# Crystals that contain tin: density, minimum direct gap and volume per atom

Below you will find 10 crystals that contain tin, together with their density, minimum direct gap and volume per atom. These numbers were calculated using SIESTA 5.4.2 and vdW-DF-cx.

| crystal | structure | density (g/cm³) | minimum direct gap (eV) | volume per atom (Å³) |
|---|---|---|---|---|
| SnO2 | I4/m | 5.303 | 1.58 | 15.73 |
| Si3SnC4 | P3m1 | 4.355 | 2.54 | 11.96 |
| Cs2SnCl6 | Fm-3m | 3.551 | 2.19 | 31.03 |
| Rb2SnCl6 | Fm-3m | 3.235 | 2.03 | 28.65 |
| HfSn3O8 | P-4m2 | 7.889 | 0.99 | 11.62 |
| SnO2 | I4_1/amd | 5.855 | 1.38 | 14.25 |
| Ba2SnO4 | I4/mmm | 6.494 | 2.64 | 16.71 |
| SnS2 | R-3m | 4.352 | 0.91 | 23.25 |
| SiSn | wurtzite | 4.402 | 0.18 | 27.69 |
| SnO2 | rutile | 6.573 | 0.23 | 12.69 |

In this table, the minimum direct gap and the density show no clear relation to each other. Of the crystals in the table, Ba2SnO4 has the largest minimum direct gap, at 2.64 eV, and SiSn has the smallest, at 0.18 eV.